For 13 films with (110) faces that contain aluminium, mean nearest-neighbour distance and surface energy were calculated with EAM in LAMMPS and are tabulated below.

\begin{tabular}{lrrrr}
\hline
crystal & crystal structure & film & mean nearest-neighbour distance (Å) & surface energy (J/m²) \\
\hline
Al5CoNi4(110) & P4/m & 4.6 Å & 2.44 & 2.527 \\
Al2CoNi(110) & P4/mmm & 8.2 Å & 2.43 & 2.432 \\
AlNi(110) & CsCl type & 6.0 Å & 2.43 & 1.910 \\
AlFe2Co3(110) & P4/mmm & 6.1 Å & 2.44 & 1.703 \\
AlFeCo2(110) & P4/mmm & 6.1 Å & 2.45 & 1.679 \\
TaAlCo2(110) & Heusler & 4.2 Å & 2.55 & 1.514 \\
Al5Ni2(110) & C2/m & 10.6 Å & 2.51 & 1.420 \\
Ti2AlCu(110) & Pmmm & 4.7 Å & 2.71 & 1.227 \\
TiTaAl8(110) & P2/m & 7.6 Å & 2.74 & 1.104 \\
Al2Cu(110) & antifluorite & 16.4 Å & 2.45 & 1.043 \\
Al(110) & fcc & 11.4 Å & 2.82 & 1.036 \\
Al7Cu(110) & Pmmm & 11.4 Å & 2.76 & 1.002 \\
Al4Cu(110) & Immm & 9.0 Å & 2.65 & 0.979 \\
\hline
\end{tabular}

Al5CoNi4(110) has the highest surface energy (2.527 J/m²), Al4Cu(110) the lowest (0.979 J/m²). Mean nearest-neighbour distance and surface energy tend to move in opposite directions across the table. An exception is TaAlCo2(110): its mean nearest-neighbour distance is larger than that of Al2Cu(110) (2.55 Å against 2.45 Å), yet its surface energy is higher (1.514 J/m² against 1.043 J/m²). For Al5CoNi4(110) and Al2Cu(110), the mean nearest-neighbour distances are close (2.44 Å, 2.45 Å), the surface energies distinctly apart (2.527 J/m², 1.043 J/m²). A mean surface energy of 2.072 J/m² holds for the 4 crystals that contain nickel, compared with 1.254 J/m² for the others.